## Crystals that contain selenium: band gaps

Listed below are 17 crystals that contain selenium together with their band gaps. The values come from PBE+D3(BJ) calculations performed in GPAW 26.7.0 with local orbitals. The mean atomic mass is not a calculated result but follows directly from the chemical formula.

```
crystal	structure	mean atomic mass (u)	band gap (eV)
SeS11	C2	36	1.565
Sb8Se5S7	Pm	80	0.896
SnSeS	P1	77	0.713
GaInSe2	Cm	86	0.689
Ga3InSe4	P1	80	0.665
Bi2Sb2Te2Se3S	Pm	119	0.570
GaSe	C2/m	74	0.537
Sn5Se7S3	Cm	83	0.514
CuSbP2Se6	P-31c	72	0.463
GaInSe2	R3m	86	0.301
Bi2TeSe	P3m1	156	0.176
GaIn3Te2Se2	P3m1	103	0.154
In2Se3	P-3m1	93	0.000
InBi2SbTe4Se2	Cm	132	0.000
Sn2TeSe2S	Cm	93	0.000
Ga3Sb3Te5Se4	Cm	102	0.000
InSb3Te4Se2	Pm	115	0.000
```

For the 7 entries that contain tellurium, the band gap averages 0.129 eV. The corresponding mean for the other entries is 0.634 eV. The mean atomic masses and band gaps broadly run against each other: where the mean atomic mass is higher, the band gap is mostly smaller. A case that does not fit is the comparison of GaInSe2 (Cm) (mean atomic mass 86 u, band gap 0.689 eV) with CuSbP2Se6 (mean atomic mass 72 u, band gap 0.463 eV), where the higher mean atomic mass is accompanied by a larger band gap.